Table of minimum direct gaps: crystals that contain gallium

Calculated with r2SCAN+rVV10 in VASP 6.6.1: minimum direct gaps of 12 crystals that contain gallium. All crystals were relaxed with PBE first. Mean atomic masses come from the formulas, not from the calculations.

| crystal | structure | minimum direct gap (eV) | mean atomic mass (u) |
|---|---|---|---|
| Ga2CdTe4 | I-4 | 1.42 | 108.9 |
| Ga2CdSe4 | I-4 | 1.74 | 81.1 |
| AlGa4As5 | R3m | 0.79 | 68.0 |
| AlGaIn4P6 | Pm | 1.21 | 61.8 |
| AlGaIn2S6 | R3 | 1.44 | 51.9 |
| LuAl2GaS6 | R3 | 2.27 | 49.1 |
| GaN | wurtzite | 2.06 | 41.9 |
| YSc3Ga3N7 | I4mm | 0.50 | 37.9 |
| ScGa2N3 | P6_3mc | 2.43 | 37.7 |
| ScAlGa2N4 | Pm | 3.05 | 33.4 |
| ScGaO3 | I4/mcm | 2.96 | 32.5 |
| ScAlGa2O6 | R3 | 4.42 | 30.7 |

- As a rule, where the minimum direct gap is larger, the mean atomic mass is lower.
- Ga2CdSe4 and YSc3Ga3N7 go against this. Ga2CdSe4 has the larger minimum direct gap (1.74 eV against 0.50 eV), yet its mean atomic mass is higher: 81.1 u against 37.9 u.
- Split the table into the 5 crystals that contain scandium and the rest. The mean minimum direct gap is 2.67 eV in the first group and 1.56 eV in the second.
- The minimum direct gap ranges from 0.50 eV for YSc3Ga3N7 to 4.42 eV for ScAlGa2O6.
- Nearly equal minimum direct gap (1.42 eV for Ga2CdTe4, 1.44 eV for AlGaIn2S6) comes here with clearly different mean atomic mass, 108.9 u against 51.9 u.